Entries: 14 carbon vacancies. Columns: density of states near the Fermi level and defect formation energy, as calculated with r2SCAN in VASP.

| crystal | crystal structure | defect | DOS within 0.4 eV of the Fermi level (states/eV per atom) | defect formation energy (eV) |
|---|---|---|---|---|
| Zr3C2 | R-3c | C vacancy, cell of 29 atoms | 0.60 | 1.8 |
| Ta2WMoC4 | Amm2 | C vacancy (next to 1 Mo, 3 Ta and 2 W), cell of 23 atoms | 0.46 | 1.4 |
| Nb6C5N | P-31m | C vacancy (site 1 of 3), cell of 35 atoms | 0.41 | 0.6 |
| Zr5Al2C3 | R-3m | C vacancy (site 1 of 2), cell of 29 atoms | 0.38 | 2.9 |
| LaBC | I4mm | C vacancy, cell of 23 atoms | 0.37 | 1.2 |
| Ta2C | CdI2 type | C vacancy, cell of 26 atoms | 0.36 | 1.2 |
| Ta2NbC3 | P-3m1 | C vacancy (next to 6 Ta), cell of 23 atoms | 0.35 | 0.8 |
| Nb3CN2 | Amm2 | C vacancy, cell of 29 atoms | 0.33 | 1.7 |
| Hf2Ti4C3N3 | Cm | C vacancy (site 3 of 3), cell of 23 atoms | 0.32 | 1.6 |
| Hf2Ta3Nb3C8 | Cm | C vacancy (site 5 of 8), cell of 31 atoms | 0.30 | 1.3 |
| ZrTa4C5 | C2/m | C vacancy (next to 5 Ta and 1 Zr), cell of 29 atoms | 0.30 | 0.8 |
| ZrTa5C6 | P-3m1 | C vacancy (site 1 of 3), cell of 47 atoms | 0.28 | 0.8 |
| ZrHf2CN2 | P-3m1 | C vacancy, cell of 23 atoms | 0.28 | 2.4 |
| Hf3CN2 | Immm | C vacancy, cell of 29 atoms | 0.26 | 2.6 |

The density of states near the Fermi level and the defect formation energy show no clear relation in this table.

All defects are taken as neutral. Energies refer to exchange of atoms with the pure elements.